Calculated with PBE in PySCF 2.15.1, the ionisation energy, band gap and electron affinity of 12 films that contain selenium are listed here.

```
crystal          crystal structure                     film  ionisation energy (eV)  band gap (eV)  electron affinity (eV)
Cd2TeSe(10-10)                   –   8 Å, Te at the surface                    5.09           1.04                   4.050
Zn2TeSe(11-20)                P3m1                    4.2 Å                    5.82           2.68                   3.140
Pb5SeS4(100)                  C2/m                   18.5 Å                    4.48           0.67                   3.817
SnPb4Se5(100)               I4/mmm                    4.4 Å                    4.79           1.39                   3.404
Pb2SeS(11-20)                 R-3m                    8.6 Å                    4.68           1.23                   3.451
Pb2TeSe(11-20)                R-3m                    4.5 Å                    4.85           1.35                   3.502
CdSe(10-10)                      –   8 Å, Se at the surface                    5.74           1.38                   4.365
PbSe(110)                rock salt                    8.8 Å                    4.71           1.12                   3.596
Pb3Te2Se(11-20)              P-3m1                    9.1 Å                    4.55           0.92                   3.629
Mg2TeSe(001)                     –  12 Å, Se at the surface                    4.97           0.92                   4.044
Cd2SeS(10-10)                    –    8 Å, S at the surface                    6.00           1.53                   4.469
CdSnTeSe(11-20)                R3m                    8.7 Å                    4.72           0.78                   3.945
```

A higher ionisation energy tends to go with a larger band gap, though not without exceptions. An exception is Mg2TeSe(001). Its ionisation energy, 4.97 eV, is higher than that of Pb2SeS(11-20), 4.68 eV, but its band gap, 0.92 eV, is smaller than the 1.23 eV of Pb2SeS(11-20). Cd2TeSe(10-10) and SnPb4Se5(100) are also an exception: Cd2TeSe(10-10) has the higher ionisation energy (5.09 eV against 4.79 eV), yet its band gap is smaller (1.04 eV against 1.39 eV). The largest band gap is that of Zn2TeSe(11-20), at 2.68 eV, and the smallest is that of Pb5SeS4(100), at 0.67 eV.